**Table of minimum direct gap, formation energy and effective hole mass for crystals of three elements**

Calculations with rev-vdW-DF2 in VASP 6.6.1 gave the minimum direct gap, formation energy and effective hole mass listed here for 13 crystals of three elements. The mean atomic mass was derived from the formula rather than computed.

```
crystal	structure	minimum direct gap (eV)	mean atomic mass (u)	formation energy (eV/atom)	hole mass (mₑ)
Ga3InSe4	P3m1	0.408	80.0	-0.53	0.1
As4Te3S3	Cm	0.528	77.9	-0.08	0.3
W4Te3Se5	Pm	0.928	126.1	-0.35	1.2
Sc2Ge2S5	P-3m1	0.944	43.9	-1.26	0.6
Ga2SeS	P-6m2	0.963	62.6	-0.64	0.3
CdSn3O4	Cm	0.976	66.6	-1.25	1.5
Mg3Sn5O8	P4mm	1.247	49.7	-1.82	1.5
B3AsN2	Cm	1.367	22.6	-0.50	0.3
B3AsN2	R32	1.587	22.6	-0.54	1.1
ZrGeO3	I4/m	1.955	42.4	-2.51	1.7
PbC2O4	P-1	2.716	42.2	-1.32	1.5
Sr2MgS3	P-3m1	3.047	49.3	-2.04	0.5
Si3GeO8	I-42m	4.006	23.7	-2.43	2.6
```

As4Te3S3 had the highest formation energy, -0.08 eV/atom, and ZrGeO3 the lowest, -2.51 eV/atom. A larger minimum direct gap tended to go with a lower formation energy. One exception was B3AsN2 (Cm): its minimum direct gap was larger than that of Sc2Ge2S5 (1.367 eV against 0.944 eV), yet its formation energy was higher (-0.50 eV/atom against -1.26 eV/atom). For the crystals that contain germanium, 3 in all, the mean formation energy came to -2.07 eV/atom. The others averaged -0.91 eV/atom.